# Table of net spin moment per atom and band gap for crystals of space group Cmmm

The table lists the net spin moment per atom and band gap of 9 crystals of space group Cmmm. All values were calculated with PBE+U in GPAW. The crystal structures had been relaxed with PBE before these calculations.

```
crystal  net moment per atom (μB)  band gap (eV)
InCuF4                       0.02          0.000
TaRuO4                       0.15          0.000
HfVO4                        0.17          1.619
NiAgF4                       0.17          0.000
VWO4                         0.36          0.000
NiCuF4                       0.50          2.591
LiNiF4                       0.50          2.248
MnPbO4                       0.50          0.000
LiFeF4                       0.83          2.743
```

The net spin moment per atom ranges from 0.02 μB for InCuF4 to 0.83 μB for LiFeF4. Crystals with a larger band gap mostly have a larger net spin moment per atom as well. The tendency has exceptions. Compare HfVO4 with MnPbO4. The band gap of HfVO4 is larger, at 1.619 eV versus 0.000 eV. Its net spin moment per atom, at 0.17 μB versus 0.50 μB, is smaller all the same.